The table below gives the mean nearest-neighbour distance and density for 15 crystals that contain selenium. All values were obtained from rev-vdW-DF2 calculations carried out in CP2K.

| crystal | mean nearest-neighbour distance (Å) | density (g/cm³) |
|---|---|---|
| Pb2SeS (R-3m) | 3.057 | 7.496 |
| Hg2SeS (P3m1) | 2.620 | 7.433 |
| Hf3Se5S (P31m) | 2.613 | 7.281 |
| SnPbSe2 (P4/mmm) | 3.090 | 6.792 |
| GaBiTeSe2 (R3m) | 2.835 | 6.676 |
| NbMoSe4 (Cm) | 2.576 | 6.486 |
| ZrTeSe (P6_3mc) | 2.796 | 5.766 |
| GeSb2Te2Se2 (Imm2) | 2.747 | 5.613 |
| Ge4Se7S (P3m1) | 2.592 | 5.269 |
| SnSeS (C2/m) | 2.675 | 5.061 |
| ZrSeS (R3m) | 2.603 | 4.605 |
| TiSeS (P-3m1) | 2.511 | 4.294 |
| TiSeS (P6_3mc) | 2.487 | 4.225 |
| TiSeS (R3m) | 2.489 | 4.215 |
| SiSeS (Pccm) | 2.231 | 2.919 |

The largest mean nearest-neighbour distance in the table belongs to SnPbSe2 (3.090 Å) and the smallest mean nearest-neighbour distance to SiSeS (2.231 Å). For the majority of entries, a crystal whose mean nearest-neighbour distance is larger than that of another also has a higher density. For ZrTeSe and Hf3Se5S the trend is reversed: ZrTeSe has the larger mean nearest-neighbour distance of the two (2.796 Å against 2.613 Å), while its density is lower (5.766 g/cm³ against 7.281 g/cm³). Hg2SeS and Ge4Se7S have nearly the same mean nearest-neighbour distance (2.620 Å and 2.592 Å) but clearly different values of the density (7.433 g/cm³ and 5.269 g/cm³).